For 9 crystals that contain oxygen I calculated the product of resistivity and mean free path, volume per atom and formation energy with r2SCAN, using VASP, and collected the results in the table below.

\begin{tabular}{lrrrr}
\hline
crystal & structure & resistivity × mean free path (×10⁻¹⁶ Ω m²) & volume per atom (Å³) & formation energy (eV/atom) \\
\hline
LaO2 & I4/mmm & 11.7 & 13.6 & -2.67 \\
Ca3GaO & Pm-3m & 15.4 & 21.9 & -1.52 \\
Ca3ZnO & Pm-3m & 16.6 & 22.3 & -1.34 \\
Ba3GaO & Pm-3m & 16.2 & 32.0 & -1.31 \\
Zr2Hf2O & P4/mmm & 11.2 & 18.4 & -1.18 \\
Ba3ZnO & Pm-3m & 18.1 & 32.5 & -1.15 \\
CsO2 & I4/mmm & 14.7 & 23.1 & -0.84 \\
AlWCO & P3m1 & 15.3 & 11.7 & -0.80 \\
VWCO & R3m & 9.5 & 10.3 & -0.77 \\
\hline
\end{tabular}

Of all the entries, VWCO has the smallest product of resistivity and mean free path (9.5 ×10⁻¹⁶ Ω m²), while Ba3ZnO has the largest (18.1 ×10⁻¹⁶ Ω m²). On the whole, product of resistivity and mean free path and volume per atom rise together here. Where the product of resistivity and mean free path is larger, the volume per atom is usually larger as well.

Ca3GaO and CsO2 go against the trend. The product of resistivity and mean free path is larger for Ca3GaO (15.4 ×10⁻¹⁶ Ω m² versus 14.7 ×10⁻¹⁶ Ω m²), but the volume per atom of Ca3GaO (21.9 Å³) is smaller than that of CsO2 (23.1 Å³). The product of resistivity and mean free path hardly separates Ca3GaO (15.4 ×10⁻¹⁶ Ω m²) from AlWCO (15.3 ×10⁻¹⁶ Ω m²), but the volume per atom does: 21.9 Å³ for the first and 11.7 Å³ for the second.